## Computed lattice parameter a and elastic constant C33, crystals of space group I-4 that contain nitrogen

Below are 10 crystals of space group I-4 that contain nitrogen with their lattice parameter a and elastic constant C33, all calculated with PBEsol using Quantum ESPRESSO 7.5.

```
crystal    a (Å)  C33 (GPa)
Zn2GaPN4    4.46      277.4
MgAl2GeN4   4.45      257.4
Zn2InPN4    4.54      255.3
MgGa2GeN4   4.50      252.3
BNO4        4.01      241.1
ScAl2GaN4   4.55      229.0
ScAl2InN4   4.69      202.2
MgIn2GeN4   4.76      198.3
Mg2SiSnN4   4.71      185.1
YAl2InN4    4.83      165.2
```

- The elastic constant C33 ranges from 165.2 GPa for YAl2InN4 to 277.4 GPa for Zn2GaPN4.
- Where the lattice parameter a is larger, the elastic constant C33 tends to be lower.
- Compare Zn2GaPN4 and BNO4: Zn2GaPN4 has the larger lattice parameter a (4.46 Å, 4.01 Å), but the higher elastic constant C33 (277.4 GPa, 241.1 GPa).
- Across MgAl2GeN4 257.4 GPa, MgGa2GeN4 252.3 GPa, MgIn2GeN4 198.3 GPa, where one element moves down its group, the elastic constant C33 drops step by step.
- Averaged over the 3 crystals that contain gallium, the elastic constant C33 is 252.9 GPa, against 214.9 GPa for the others.